### Data for crystals of space group C2/m: calculated longitudinal speed of sound, Poisson's ratio, Young's modulus and transverse speed of sound

Listed here are 15 crystals of space group C2/m with their longitudinal speed of sound, Poisson's ratio, Young's modulus and transverse speed of sound. These are calculated values, obtained with MACE-MPA-0 in MACE, not measurements.

```
crystal     longitudinal speed of sound (km/s)  Poisson's ratio  Young's modulus (GPa)  transverse speed of sound (km/s)
NbW6                                      5.52            0.324                    366                              2.82
TaNbRe2                                   5.42            0.329                    328                              2.74
HfSiSn2O8                                 6.89            0.276                    262                              3.83
MnNi2Pt                                   4.84            0.299                    206                              2.59
MgHf4Al6Au                                5.36            0.246                    205                              3.11
YScIn2N4                                  6.03            0.268                    195                              3.40
HfGa4O8                                   6.02            0.306                    163                              3.19
Pt6Si3Ge                                  4.39            0.363                    160                              2.04
Ga2In2SiO8                                6.43            0.317                    157                              3.33
CoPd5                                     4.56            0.339                    149                              2.25
Pb2SeS                                    3.18            0.287                     59                              1.74
GaIn2Te3                                  3.06            0.302                     44                              1.63
Sr6Si2SO                                  4.00            0.310                     41                              2.10
Na5Li2AgO4                                4.63            0.330                     41                              2.34
CdBiS2I                                   2.73            0.275                     35                              1.52
```

As a rule, crystals with a higher longitudinal speed of sound also have a higher Young's modulus, though the tendency is not strict. One exception is Ga2In2SiO8. Its longitudinal speed of sound is higher than that of MnNi2Pt (6.43 km/s against 4.84 km/s), yet its Young's modulus is lower (157 GPa against 206 GPa). The same departure from the tendency also appears for YScIn2N4 and TaNbRe2: the longitudinal speed of sound of YScIn2N4 is higher (6.03 km/s versus 5.42 km/s), but its Young's modulus is lower, at 195 GPa compared with 328 GPa. Of the crystals listed, NbW6 has the highest Young's modulus, at 366 GPa, and CdBiS2I has the lowest Young's modulus, at 35 GPa.